Band gaps of crystals of space group Cmc2_1

For 8 crystals of space group Cmc2_1, we calculated band gaps with rVV10 in VASP. The results are in the table. The mean atomic mass was not computed. It is taken from each formula.

| crystal | band gap (eV) | mean atomic mass (u) |
|---|---|---|
| SnPbO2 | 1.413 | 89 |
| CdSnO2 | 0.240 | 66 |
| PNF2 | 5.367 | 21 |
| GeO | 1.794 | 44 |
| AsNF2 | 2.507 | 32 |
| GeSnO2 | 1.477 | 56 |
| BaSnO2 | 1.332 | 72 |
| SnO | 1.332 | 67 |

The band gap is largest for PNF2, with 5.367 eV, and smallest for CdSnO2, with 0.240 eV. Crystals with a higher mean atomic mass mostly have a smaller band gap. SnPbO2 and CdSnO2 break the trend. With 89 u, the mean atomic mass of SnPbO2 is higher than the 66 u of CdSnO2. The band gap of SnPbO2 is larger, though: 1.413 eV against 0.240 eV. Crystals that contain tin (5 of them) average 1.159 eV in band gap, the rest 3.223 eV.